**Crystals that contain lead: Young's modulus and longitudinal speed of sound**

We compute the Young's modulus and longitudinal speed of sound of 12 crystals that contain lead with AM05, using SIESTA, and collect the results in the table.

```
crystal	Young's modulus (GPa)	longitudinal speed of sound (km/s)
PbSe (rock salt)	72.01	3.30
Pb3SeS2 (P-3m1)	79.28	3.53
PbS (rock salt)	79.60	3.61
NaPb3 (Cu3Au type)	30.28	2.28
Hg3PbS4 (P-43m)	31.12	3.27
Cu2PbS2 (I4/mmm)	74.85	3.93
PbO (rock salt)	106.02	3.75
Mg2Pb (antifluorite)	61.10	3.76
Mg3PbSe2S2 (Cmmm)	90.72	4.77
Pb2SeS (P4/mmm)	76.22	3.46
InPbI3 (Cmcm)	14.32	2.17
PbClF (P4/nmm)	55.87	3.45
```

A higher longitudinal speed of sound tends to go with a higher Young's modulus in this set. An exception is Cu2PbS2, whose longitudinal speed of sound of 3.93 km/s is higher than that of PbS (3.61 km/s), while its Young's modulus, 74.85 GPa, is lower than that of PbS, 79.60 GPa.